### Mean nearest-neighbour distance and density calculated for crystals of four elements

This memo collects calculated mean nearest-neighbour distance and density for 16 crystals of four elements. The calculations were run with PBE in CP2K 2026.2.

```
crystal      structure  mean nearest-neighbour distance (Å)  density (g/cm³)
Rb2SrCaBr6      P2_1/c                                3.062              3.4
Lu3NiPt2Bi3       Imm2                                2.825             12.2
InCuAgPt          Pmmm                                2.818             12.0
CsRbZrCl6        F-43m                                2.772              2.9
KBa4P3O         I4/mcm                                2.707              4.2
Nb2W2Si7Ge          Pm                                2.646              7.9
HfTiCu2Ge2        I4mm                                2.602              8.8
TiAlPdAs        Pmn2_1                                2.556              6.2
NbSn2BiO6       P4/mmm                                2.251              6.7
HfNbMo2C2         P3m1                                2.169              9.8
Ca2Ir2SO5           Cm                                2.137              7.5
AlGaIn2N4           Pc                                1.998              5.9
AlGaSb2N4           Pm                                1.984              5.4
LaScNb2O8          I-4                                1.965              5.4
TaNbAl2O8           P2                                1.911              6.1
B6As2PN3          P31m                                1.723              4.2
```

There is no clear connection between the density and the mean nearest-neighbour distance of these crystals. Volumes calculated with PBE tend to be a little larger than measured ones, which makes the densities a little too low.